Ran 20 films with (100) faces in GPAW with HSE06@PBE. The table lists the resulting minimum direct gap, ionisation energy and electron affinity. Relaxation was done separately, with PBEsol.

```
crystal         crystal structure             film  minimum direct gap (eV)  ionisation energy (eV)  electron affinity (eV)
BaSrO4(100)                Pmn2_1            7.6 Å                      3.9                   4.714                     0.8
K2HgO2(100)                I4/mmm            7.8 Å                      2.7                   4.098                     1.3
RbGeCl3(100)               P2_1/m           21.9 Å                      4.7                   6.428                     1.8
SiO2(100)                P4_12_12            5.0 Å                      7.7                   9.915                     2.3
Al2GaN3(100)               Cmc2_1            9.4 Å                      3.9                   6.783                     2.8
Si5Sn(100)                  I-4m2  4.0 Å, H-capped                      2.2                   5.112                     2.9
Zn2CdTe3(100)               I-4m2            8.8 Å                      2.4                   5.625                     3.2
LiGaS2(100)                Pmn2_1            9.5 Å                      3.7                   6.848                     3.3
YNbO4(100)                   P2_1            5.1 Å                      4.7                   7.934                     3.4
NbAlO4(100)                  C2/m           17.4 Å                      5.3                   8.917                     3.7
Te8Se(100)                     C2            3.7 Å                      1.8                   5.339                     3.7
GaIn2P3(100)                I-4m2           10.1 Å                      1.9                   5.548                     4.0
CdPbSe2(100)               Pmn2_1            6.1 Å                      1.3                   5.309                     4.0
CdSO4(100)                 Pmn2_1           13.0 Å                      5.3                   9.016                     4.1
Al2GaAs2P(100)               Imm2            9.9 Å                      1.9                   5.686                     4.3
GaAlP2(100)                Pmn2_1            5.8 Å                      2.2                   6.157                     4.3
Bi2Se2O(100)               P4/nmm            8.1 Å                      1.5                   5.673                     4.3
NbNO(100)                  I4_1md            5.9 Å                      2.7                   7.004                     4.3
Ga3SbAs2(100)                Imm2            6.2 Å                      1.2                   5.154                     4.5
GaInO3(100)                  C2/m           12.7 Å                      3.4                   7.943                     4.5
```

Largest value of minimum direct gap is for SiO2(100) (7.7 eV). Smallest is for Ga3SbAs2(100) (1.2 eV). Most crystals here follow one pattern. The higher the ionisation energy, the larger the minimum direct gap. A few break it. One case that does not fit: Al2GaAs2P(100) against BaSrO4(100). The ionisation energy of Al2GaAs2P(100) is higher (5.686 eV against 4.714 eV). Its minimum direct gap is smaller (1.9 eV against 3.9 eV).